For 6 crystals of three elements, the band gaps were calculated with r2SCAN+rVV10, using the unnamed plane-wave code, and are summarised in the table. The crystal structures had been relaxed beforehand with PBE. The mean atomic mass follows directly from the formula of each crystal and is not a calculated result.

| crystal | band gap (eV) | mean atomic mass (u) |
|---|---|---|
| NiPtRu2 (C2/m) | 0.00 | 114.0 |
| Co2PdPt (Pmmm) | 0.00 | 104.8 |
| FeNi8Pt7 (Fmmm) | 0.00 | 118.2 |
| GeSn2N4 (R3m) | 0.38 | 52.3 |
| Ge4SeS3 (R3m) | 0.42 | 58.2 |
| ZnCdSe2 (R3m) | 1.07 | 83.9 |

The 3 crystals that contain platinum have a mean band gap of 0.00 eV, the others one of 0.62 eV. The mean atomic mass and the band gap tend to move in opposite directions, a higher mean atomic mass usually being accompanied by a smaller band gap. An exception is seen for ZnCdSe2 and GeSn2N4: ZnCdSe2 has the higher mean atomic mass of the two (83.9 u against 52.3 u), yet its band gap is larger (1.07 eV against 0.38 eV).